### Results for crystals that contain barium: density and volume per atom

Below are 8 crystals that contain barium with their density and volume per atom, as calculated in SevenNet with SevenNet-l3i5. The mean atomic mass is not a calculated result. It follows directly from the formula.

```
crystal      structure  mean atomic mass (u)  density (g/cm³)  volume per atom (Å³)
BaSrAs          I4/mmm                   100              4.6                 35.78
Ba2LaTaO6         C2/m                    69              6.9                 16.59
Ba4ZrHf3O12      Im-3m                    68              7.6                 14.99
BaSrHf2O6         Imm2                    68              7.8                 14.41
Ba3SrSi8          Cmmm                    60              4.0                 24.96
BaZr2SnO6         Amm2                    53              5.8                 15.33
Ba2ZrMnO6       P4/mmm                    52              6.1                 14.03
BaSrTi2O6         Amm2                    42              5.3                 12.95
```

In terms of volume per atom, BaSrTi2O6 sits at the low end with 12.95 Å³ and BaSrAs at the high end with 35.78 Å³. On the whole, the volume per atom and the mean atomic mass go up together: a larger volume per atom tends to come with a higher mean atomic mass. BaZr2SnO6 and BaSrHf2O6 go the other way. Although the volume per atom of BaZr2SnO6 (15.33 Å³) is larger than that of BaSrHf2O6 (14.41 Å³), the mean atomic mass of BaZr2SnO6 (53 u) is lower than that of BaSrHf2O6 (68 u). If we split the table, the 4 crystals that contain strontium average 22.02 Å³ in volume per atom, and the remaining ones 15.23 Å³.